Listed below are 7 crystals of space group I4/mmm with their elastic constant C13 and density of states near the Fermi level. These are calculated values, obtained with r2SCAN in the unnamed code.

```
crystal     C13 (GPa)  DOS within 0.2 eV of the Fermi level (states/eV per atom)
NbAl5Ni2          100                                                       0.26
Zr2HfN3           119                                                       0.29
Al4Co2CuRu        144                                                       0.30
TaW2              185                                                       0.38
Ta2CuRu           190                                                       0.67
Ru8W              255                                                       1.08
V7Mn              154                                                       1.36
```

In the table, V7Mn has the highest density of states near the Fermi level and NbAl5Ni2 the lowest density of states near the Fermi level, with values of 1.36 states/eV per atom and 0.26 states/eV per atom respectively. Crystals with a higher density of states near the Fermi level tend, on the whole, to have a higher elastic constant C13 as well. For V7Mn and Ta2CuRu the tendency is reversed. The density of states near the Fermi level is 1.36 states/eV per atom for V7Mn and 0.67 states/eV per atom for Ta2CuRu, while the elastic constant C13 is 154 GPa and 190 GPa, so that the elastic constant C13 of V7Mn is lower despite its higher density of states near the Fermi level.